Maximum shift of a host atom and gap between filled and empty levels of point defects in crystals that contain selenium

Calculated maximum shift of a host atom and gap between filled and empty levels for 8 point defects in crystals that contain selenium. Method PBE+D3(BJ), program VASP.

| crystal | crystal structure | defect | max. shift of a host atom (Å) | gap between filled and empty levels (eV) |
|---|---|---|---|---|
| GaIn3Te2Se2 | P3m1 | Ga-on-Te antisite (next to 3 In), cell of 32 atoms | 0.39 | 0.0 |
| WSeS | R3m | S-on-Se antisite, cell of 36 atoms | 0.04 | 0.9 |
| GaInSe2 | R3m | In interstitial, −1.6% biaxial strain in the (0001) plane, cell of 29 atoms | 0.32 | 0.0 |
| WSe2 | P6_3/mmc | Se vacancy, cell of 23 atoms | 0.10 | 0.5 |
| InSe | R3m | In-on-Se antisite (site 2 of 2), cell of 28 atoms | 0.23 | 0.0 |
| Al4TeSe2S | P3m1 | Se-on-S antisite, cell of 32 atoms | 0.07 | 0.6 |
| Sb2Te2Se | R3m | Te interstitial, cell of 36 atoms | 1.61 | 0.0 |
| Se5S | C2 | S-on-Se antisite (site 2 of 3), cell of 36 atoms | 0.07 | 0.6 |

The Te interstitial in Sb2Te2Se has the largest maximum shift of a host atom in the table, 1.61 Å. The S-on-Se antisite in WSeS has the smallest, 0.04 Å. In most rows a larger gap between filled and empty levels goes with a smaller maximum shift of a host atom. 3 crystals contain tellurium. Their mean maximum shift of a host atom is 0.69 Å, against 0.15 Å for the rest.